Survey of films with (010) faces: surface energy and mean nearest-neighbour distance

Below are 14 films with (010) faces with their surface energy and mean nearest-neighbour distance. Every value comes from a PET-OMAD-S calculation in UPET 0.3.1.

\begin{tabular}{lrrrr}
\hline
crystal & crystal structure & film & surface energy (J/m²) & mean nearest-neighbour distance (Å) \\
\hline
GaAgTeSe(010) & Cc & 4.3 Å & 0.27 & 2.4914 \\
Pb5Te2Se2S(010) & R3m & 6.6 Å & 0.51 & 2.8138 \\
Y2Al3SiSn(010) & Cm & 8.2 Å & 1.12 & 2.7168 \\
ZrTi2N3(010) & Immm & 4.4 Å & 1.35 & 2.0717 \\
ZrNi(010) & Cmcm & 14.8 Å & 1.44 & 2.5978 \\
Zr3Hf2C2N3(010) & Immm & 9.1 Å & 1.58 & 2.2117 \\
Pd2SiGe(010) & Pmc2\_1 & 12.6 Å & 1.63 & 2.4338 \\
Ta2VC3(010) & Immm & 4.4 Å & 1.65 & 2.0626 \\
ZrTa4C5(010) & Immm & 6.8 Å & 1.71 & 2.1770 \\
Zr3Ti2C5(010) & C2/m & 9.2 Å & 1.78 & 2.1850 \\
ZrO2(010) & P2\_1/c & 5.2 Å & 2.40 & 1.9704 \\
ZrHfN2(010) & C2/m & 6.4 Å & 2.84 & 2.1314 \\
Ta3CN2(010) & Amm2 & 9.2 Å & 3.19 & 2.0447 \\
TiTa2VC4(010) & C2/m & 6.1 Å & 3.58 & 2.0252 \\
\hline
\end{tabular}

As a rule, though not without exceptions, a larger mean nearest-neighbour distance goes with a lower surface energy in this table. The tendency does not hold for Pd2SiGe(010) and ZrTi2N3(010). The mean nearest-neighbour distance of Pd2SiGe(010) is larger (2.4338 Å against 2.0717 Å), but its surface energy is higher (1.63 J/m² against 1.35 J/m²). Y2Al3SiSn(010) and GaAgTeSe(010) also break the trend. The mean nearest-neighbour distance of Y2Al3SiSn(010) is larger (2.7168 Å vs. 2.4914 Å), but its surface energy is higher (1.12 J/m² vs. 0.27 J/m²).